## Calculated band gaps of crystals of space group Cmcm

Listed here are the band gaps of 10 crystals of space group Cmcm, as obtained from LDA calculations run in the unnamed code. One column, the mean atomic mass, comes from the formula rather than from the calculations.

| crystal | band gap (eV) | mean atomic mass (u) |
|---|---|---|
| CaTiO3 | 2.2 | 27 |
| Ga2O3 | 1.8 | 37 |
| LaI3 | 1.5 | 130 |
| InI | 0.9 | 121 |
| Ag2S | 0.6 | 83 |
| Si | 0.4 | 28 |
| Ge | 0.0 | 73 |
| TiB | 0.0 | 29 |
| Cu | 0.0 | 64 |
| Al6Ru | 0.0 | 38 |

The band gap does not follow the mean atomic mass in any clear way here. With LDA, calculated band gaps usually come out smaller than the measured values.